**Computed mean nearest-neighbour distance and formation energy for crystals of space group P-31m that contain oxygen**

The mean nearest-neighbour distance and formation energy of 6 crystals of space group P-31m that contain oxygen were computed with SevenNet-l3i5 in SevenNet. The table collects the results. Unlike the other columns, the mean atomic mass comes from the formula, not from the calculations.

```json
[
  {"crystal": "CdPbSb4O12", "mean atomic mass (u)": 55.5, "mean nearest-neighbour distance (Å)": 2.0731, "formation energy (eV/atom)": -1.4091},
  {"crystal": "CaPbSb4O12", "mean atomic mass (u)": 51.5, "mean nearest-neighbour distance (Å)": 2.0758, "formation energy (eV/atom)": -1.6703},
  {"crystal": "PbAs2O6", "mean atomic mass (u)": 50.3, "mean nearest-neighbour distance (Å)": 1.9515, "formation energy (eV/atom)": -1.2754},
  {"crystal": "SrSb2O6", "mean atomic mass (u)": 47.5, "mean nearest-neighbour distance (Å)": 2.0832, "formation energy (eV/atom)": -1.9240},
  {"crystal": "Ti6O", "mean atomic mass (u)": 43.3, "mean nearest-neighbour distance (Å)": 2.1062, "formation energy (eV/atom)": -0.8469},
  {"crystal": "Sc6O", "mean atomic mass (u)": 40.8, "mean nearest-neighbour distance (Å)": 2.2197, "formation energy (eV/atom)": -0.9628}
]
```

Sc6O has the largest mean nearest-neighbour distance, at 2.2197 Å, and PbAs2O6 the smallest, at 1.9515 Å. The mean nearest-neighbour distance tends to fall as the mean atomic mass rises. Compare CdPbSb4O12 and PbAs2O6. The mean atomic mass is 55.5 u for CdPbSb4O12 and 50.3 u for PbAs2O6. The mean nearest-neighbour distance of CdPbSb4O12, 2.0731 Å, is nevertheless larger than that of PbAs2O6, 1.9515 Å.